## Computed mean nearest-neighbour distance, density of states near the Fermi level and density for crystals that contain carbon

We calculated the mean nearest-neighbour distance, density of states near the Fermi level and density of 9 crystals that contain carbon with r2SCAN, using GPAW 26.7.0, and collected the results in the table. The mean atomic mass column needs no calculation of the crystal. The formula fixes it.

| crystal | structure | mean nearest-neighbour distance (Å) | mean atomic mass (u) | DOS within 0.2 eV of the Fermi level (states/eV per atom) | density (g/cm³) |
|---|---|---|---|---|---|
| Ca2YPC | P4/mmm | 2.61 | 42.41 | 0.12 | 3.2 |
| Zr3HfC4 | Pm-3m | 2.35 | 62.53 | 0.11 | 8.0 |
| TiWSiC | R3m | 2.25 | 67.95 | 0.68 | 8.6 |
| NbCrAlC | P-6m2 | 2.22 | 45.97 | 0.60 | 6.0 |
| HfC | P6_3/mmc | 2.22 | 95.25 | 0.08 | 10.7 |
| TaCrAlC | P-3m1 | 2.22 | 67.98 | 0.39 | 8.9 |
| HfMoCN | P3m1 | 2.20 | 75.11 | 0.62 | 10.7 |
| Ge3C | R3m | 2.13 | 57.48 | 0.12 | 5.5 |
| WMoSi2C4 | P3m1 | 1.92 | 48.00 | 0.43 | 6.9 |

Mean density: 9.8 g/cm³ for the 3 crystals that contain hafnium, 6.5 g/cm³ for all others. In most cases a crystal with a higher mean atomic mass than another also has a higher density. An exception is Ge3C: its mean atomic mass is higher than that of NbCrAlC (57.48 u against 45.97 u), yet its density is lower (5.5 g/cm³ against 6.0 g/cm³). Ge3C is less dense than NbCrAlC even with heavier atoms, since each atom takes up more space: 17.25 Å³ for Ge3C and 12.81 Å³ for NbCrAlC.